## Calculated minimum direct gaps of crystals of space group Pmm2

The table lists the minimum direct gaps of 7 crystals of space group Pmm2, calculated with PBE0 in VASP 6.6.1. All structures were first relaxed using PBE+D3(BJ). The mean atomic mass column is obtained from the formula, not from the calculations.

| crystal | minimum direct gap (eV) | mean atomic mass (u) |
|---|---|---|
| W3MoTe2Se6 | 2.12 | 114.71 |
| AlAuTeSe | 0.20 | 107.63 |
| W3MoSe8 | 2.24 | 106.60 |
| WMo3Se8 | 2.31 | 91.95 |
| LiAuICl | 3.04 | 91.56 |
| ZrGePb2O6 | 4.13 | 67.42 |
| Mg2ZrGeO6 | 5.05 | 30.85 |

- At 5.05 eV, the minimum direct gap of Mg2ZrGeO6 is the largest in the table. That of AlAuTeSe, 0.20 eV, is the smallest.
- On the whole, the mean atomic mass is lower where the minimum direct gap is larger.
- The tendency does not hold for W3MoTe2Se6 and AlAuTeSe. Although W3MoTe2Se6 has the larger minimum direct gap of the two (2.12 eV, 0.20 eV), its mean atomic mass of 114.71 u is higher than the 107.63 u of AlAuTeSe.
- Averaged over the 4 crystals that contain selenium, the minimum direct gap is 1.72 eV, against 4.07 eV for the rest.